For 11 crystals that contain aluminium, the density of states near the Fermi level and Fermi velocity were calculated with r2SCAN, using GPAW. The results are given in the table below. All calculations used structures that had been relaxed beforehand with PBEsol. No calculation was needed for the mean atomic mass, since it follows from the formula.

```
crystal  structure  mean atomic mass (u)  DOS within 0.2 eV of the Fermi level (states/eV per atom)  mean Fermi velocity (×10⁵ m/s)
Al2PN         R-3m                    25                                                       0.18                           8.425
AlAg          Cmmm                    67                                                       0.24                          10.852
AlMoN2       P-3m1                    38                                                       0.27                           6.749
AlCu          R-3m                    45                                                       0.29                           9.754
Al3Cu       I4/mmm                    36                                                       0.32                          13.177
AlCo     CsCl type                    43                                                       0.35                           3.271
TiAlCu2    Heusler                    50                                                       0.39                           5.465
AlCo          P3m1                    43                                                       0.73                           2.734
AlRu     CsCl type                    64                                                       0.76                           5.798
AlCo          R-3m                    43                                                       0.77                           3.292
TiAl        P4/mmm                    37                                                       0.77                           4.170
```

At the upper end of the Fermi velocity values is Al3Cu, with 13.177 ×10⁵ m/s. At the lower end is AlCo (P3m1), with 2.734 ×10⁵ m/s. The density of states near the Fermi level and the Fermi velocity mostly move in opposite directions. A crystal with a higher density of states near the Fermi level usually has a lower Fermi velocity.

Comparing Al3Cu with Al2PN shows an exception. The density of states near the Fermi level of Al3Cu is higher (0.32 states/eV per atom against 0.18 states/eV per atom), while its Fermi velocity is higher (13.177 ×10⁵ m/s against 8.425 ×10⁵ m/s). The mean Fermi velocity is 3.099 ×10⁵ m/s for the 3 crystals that contain cobalt, and 8.049 ×10⁵ m/s for all the others.